PBE calculations with ABINIT 10.8.3 were performed for 9 point defects in crystals that contain silicon, and the resulting gap between filled and empty levels and defect formation energy are given in the table.

| crystal | crystal structure | defect | gap between filled and empty levels (eV) | defect formation energy (eV) |
|---|---|---|---|---|
| SiSn7 | P-43m | Sn vacancy (next to 1 Si and 3 Sn), cell of 31 atoms | 0.000 | 1.429 |
| SnSiO4 | I4_1/amd | Sn vacancy, cell of 35 atoms | 0.000 | 10.886 |
| Si5GeN8 | I-4 | N vacancy (next to 1 Ge and 2 Si), cell of 27 atoms | 0.328 | 3.943 |
| ZnSiH6 | Imma | Si vacancy, cell of 31 atoms | 1.456 | -0.199 |
| SiGe2SnO8 | Cmm2 | Sn-on-Ge antisite (site 1 of 2), cell of 24 atoms | 1.669 | 0.569 |
| Si2TeS3 | C2 | S-on-Te antisite, cell of 36 atoms | 2.239 | -0.878 |
| ZrSi5N8 | I-4 | Zr-on-Si antisite (site 2 of 2), cell of 28 atoms | 2.646 | -1.568 |
| Zr2SiGeO8 | I-4 | Si-on-Zr antisite (site 1 of 2), cell of 24 atoms | 2.751 | 6.475 |
| SiGeN2O | Cm | O vacancy (next to 2 Si), cell of 29 atoms | 3.373 | 5.545 |

The mean gap between filled and empty levels is 0.556 eV for the 3 members that contain tin and 2.132 eV for the remainder of the set. The gap between filled and empty levels and the defect formation energy of the listed crystals do not appear to be correlated in any clear way. The defect energies are calculated for neutral defects, with atoms exchanged with the pure elements.